Effective electron mass and band gap for a set of crystals of four elements

Using VASP 6.6.1 with LAK, we calculated the effective electron mass and band gap of 11 crystals of four elements. The results are tabulated here. The structures used here come from relaxations with HSE06. The formula alone determines the mean atomic mass listed in the table.

```
crystal             mean atomic mass (u)  electron mass (mₑ)  band gap (eV)
BeHg2PbTe4 (R3m)                  140.97                0.40            0.3
MgHg2PbTe4 (R3m)                  142.89                0.10            0.4
ZnHg2PbTe4 (R3m)                  148.02                0.11            0.5
MgSn2Pb2Se5 (Imm2)                107.10                0.22            0.5
Li2TaNbSe6 (R3)                    76.16                0.60            1.1
Cd4Te2SeS (Cm)                    101.98                0.12            1.1
AlCdNO (Pmc2_1)                    42.35                0.26            1.4
ScIn2Cu3O6 (C2/m)                  46.77                0.62            1.6
Cd4SiGeO8 (P2/m)                   48.45                0.22            1.7
Sc2InCu3O6 (C2/m)                  40.95                0.75            2.3
ZnAlNO (Pmc2_1)                    30.59                0.29            2.8
```

The largest effective electron mass in the table belongs to Sc2InCu3O6 (0.75 mₑ), the smallest to MgHg2PbTe4 (0.10 mₑ). The data show a tendency for effective electron mass to be smaller where mean atomic mass is higher. An exception is BeHg2PbTe4, whose mean atomic mass of 140.97 u exceeds that of Cd4SiGeO8 (48.45 u), yet whose effective electron mass (0.40 mₑ) is larger than that of Cd4SiGeO8 (0.22 mₑ). BeHg2PbTe4 and MgHg2PbTe4 have nearly equal mean atomic masses (140.97 u and 142.89 u) but clearly different effective electron masses (0.40 mₑ and 0.10 mₑ). Among the 4 crystals that contain tellurium, the mean effective electron mass is 0.18 mₑ. For all others it is 0.42 mₑ.